Calculated values of band gaps for crystals of space group Pmmm that contain oxygen

The table lists the band gaps of 8 crystals of space group Pmmm that contain oxygen, calculated with LDA in SIESTA 5.4.2. All structures used here were relaxed beforehand with r2SCAN. Mean atomic masses are obtained from the formula and are not results of the calculations.

```
crystal     band gap (eV)  mean atomic mass (u)
MgZn3O4              1.43                    36
Zr3TiO8              1.68                    37
TiNb3O8              0.00                    38
Nb3VO8               0.00                    38
Zr3NbO8              0.00                    41
Zr3HfO8              3.22                    48
HfNb3O8              0.00                    49
BaSrHfSnO6           3.24                    62
```

Crystals that contain niobium, 4 in number, have a mean band gap of 0.00 eV, whereas the others have one of 2.39 eV. The mean atomic mass and the band gap show no clear relation in this set.